The table lists volume per atom, band gap and effective electron mass for 17 crystals of space group Cmc2_1. All values were calculated with r2SCAN in the unnamed code.

```
crystal    volume per atom (Å³)  band gap (eV)  electron mass (mₑ)
In3As2P                  27.532          0.449               0.034
CdHg2S3                  25.832          0.429               0.056
Ag2SnSeS2                25.608          0.459               0.092
Ga3As2P                  21.863          1.292               0.161
Zn2GaNO2                 11.701          1.573               0.184
Sr2YInTe5                34.766          1.268               0.248
Mg2AsN3                  11.972          3.260               0.289
Sr2MgSb2                 34.301          1.265               0.309
Ge2As2O                  21.671          1.064               0.335
Si2SnC3                  11.940          2.832               0.339
Ag5PS4                   20.399          1.164               0.355
Ba2MgAs2                 32.759          1.213               0.433
BaZnF4                   14.816          5.438               0.526
SrZnF4                   13.666          5.139               0.539
Al3BN4                    9.166          4.388               0.560
Hf2N2O                   20.060          3.756               0.884
Ti2SN2                   18.046          1.571               0.960
```

Sr2YInTe5 has the largest volume per atom in the table, 34.766 Å³. Al3BN4 has the smallest volume per atom, 9.166 Å³. There is a tendency here. Crystals with a larger volume per atom usually have a smaller band gap. An example that breaks the trend is Sr2YInTe5, whose volume per atom of 34.766 Å³ is larger than the 25.608 Å³ of Ag2SnSeS2, but whose band gap of 1.268 eV is larger than the 0.459 eV of Ag2SnSeS2. Split the table by whether the crystals contain nitrogen. The 5 that do have a mean volume per atom of 14.189 Å³. The others average 23.763 Å³.